Computed density of states near the Fermi level, mean nearest-neighbour distance and density for crystals of space group P-6m2

The table below lists 12 crystals of space group P-6m2 with their density of states near the Fermi level, mean nearest-neighbour distance and density, all calculated with rSCAN in VASP.

```
crystal,DOS within 0.2 eV of the Fermi level (states/eV per atom),mean nearest-neighbour distance (Å),density (g/cm³)
ScNbBr2N2,0.780,2.2070,4.775
ScNbN2Cl2,0.768,2.1478,3.764
NbWSb2,0.689,2.7505,10.583
HfRuN2,0.637,2.2125,11.763
HfMoN2,0.590,2.1902,11.733
W2MoN3,0.539,2.1668,13.720
Nb4VC2N3,0.493,2.2039,7.496
HfVN2,0.443,2.1355,10.656
Hf2W3N5,0.402,2.1911,15.163
HfNbN2,0.331,2.2219,11.281
HfTaN2,0.315,2.2171,14.636
HfWN2,0.224,2.1836,15.024
```

There is a tendency for the density of states near the Fermi level to be lower where the density is higher. HfRuN2 has a higher density than Nb4VC2N3 (11.763 g/cm³ vs. 7.496 g/cm³), yet the density of states near the Fermi level of HfRuN2 is higher: 0.637 states/eV per atom vs. 0.493 states/eV per atom. The comparison of W2MoN3 with HfNbN2 likewise goes against the trend. The density of W2MoN3 is higher (13.720 g/cm³ vs. 11.281 g/cm³), yet the density of states near the Fermi level of W2MoN3 is higher (0.539 states/eV per atom vs. 0.331 states/eV per atom). NbWSb2 and HfVN2 have nearly the same density (10.583 g/cm³ and 10.656 g/cm³), but clearly different densities of states near the Fermi level: 0.689 states/eV per atom and 0.443 states/eV per atom.

Calculations of this kind do not show whether all of these crystals can be made, and some of them exist only on paper.